# Films that contain copper: surface energy and mean nearest-neighbour distance

What follows are calculated surface energy and mean nearest-neighbour distance for 14 films that contain copper. I did the calculations in UPET at the PET-OMat-S level.

```json
[
  {"crystal": "Hf2Cu(100)", "crystal structure": "I4/mmm", "film": "7.8 Å", "surface energy (J/m²)": 1.94, "mean nearest-neighbour distance (Å)": 2.757},
  {"crystal": "AlCu3Pt4(100)", "crystal structure": "I4/mmm", "film": "3.9 Å", "surface energy (J/m²)": 1.73, "mean nearest-neighbour distance (Å)": 2.559},
  {"crystal": "Co2CuPt(110)", "crystal structure": "Pmmm", "film": "8.4 Å", "surface energy (J/m²)": 1.67, "mean nearest-neighbour distance (Å)": 2.486},
  {"crystal": "CoCuSi2(100)", "crystal structure": "Pmn2_1", "film": "6.8 Å", "surface energy (J/m²)": 1.54, "mean nearest-neighbour distance (Å)": 2.252},
  {"crystal": "Sc3AlCu2(101)", "crystal structure": "P4/mmm", "film": "9.2 Å", "surface energy (J/m²)": 1.44, "mean nearest-neighbour distance (Å)": 2.762},
  {"crystal": "Al2NiCu(100)", "crystal structure": "Imm2", "film": "5.5 Å", "surface energy (J/m²)": 1.36, "mean nearest-neighbour distance (Å)": 2.407},
  {"crystal": "AlNiCuAg(110)", "crystal structure": "P4mm", "film": "8.2 Å", "surface energy (J/m²)": 1.29, "mean nearest-neighbour distance (Å)": 2.494},
  {"crystal": "Cu3Au2(001)", "crystal structure": "C2/m", "film": "5.6 Å", "surface energy (J/m²)": 1.14, "mean nearest-neighbour distance (Å)": 2.530},
  {"crystal": "MgCuSb(110)", "crystal structure": "half-Heusler", "film": "8.7 Å", "surface energy (J/m²)": 0.73, "mean nearest-neighbour distance (Å)": 2.624},
  {"crystal": "MgCuO3(0001)", "crystal structure": "R-3", "film": "9.1 Å", "surface energy (J/m²)": 0.68, "mean nearest-neighbour distance (Å)": 1.949},
  {"crystal": "CuAu2(0001)", "crystal structure": "P-3m1", "film": "19.9 Å", "surface energy (J/m²)": 0.62, "mean nearest-neighbour distance (Å)": 2.673},
  {"crystal": "SrCu2Sb2(100)", "crystal structure": "P4/nmm", "film": "6.9 Å", "surface energy (J/m²)": 0.51, "mean nearest-neighbour distance (Å)": 2.757},
  {"crystal": "CuGeAsSe(11-20)", "crystal structure": "R3m", "film": "5.9 Å", "surface energy (J/m²)": 0.46, "mean nearest-neighbour distance (Å)": 2.403},
  {"crystal": "GaCuTe2(11-20)", "crystal structure": "R-3m", "film": "6.0 Å", "surface energy (J/m²)": 0.33, "mean nearest-neighbour distance (Å)": 2.677}
]
```

The spread in surface energy is set by Hf2Cu(100), at 1.94 J/m², and GaCuTe2(11-20), at 0.33 J/m². I looked for a trend between surface energy and mean nearest-neighbour distance, but the values look scattered. If I take only the 4 crystals that contain aluminium, the surface energy averages 1.46 J/m². The others average 0.96 J/m².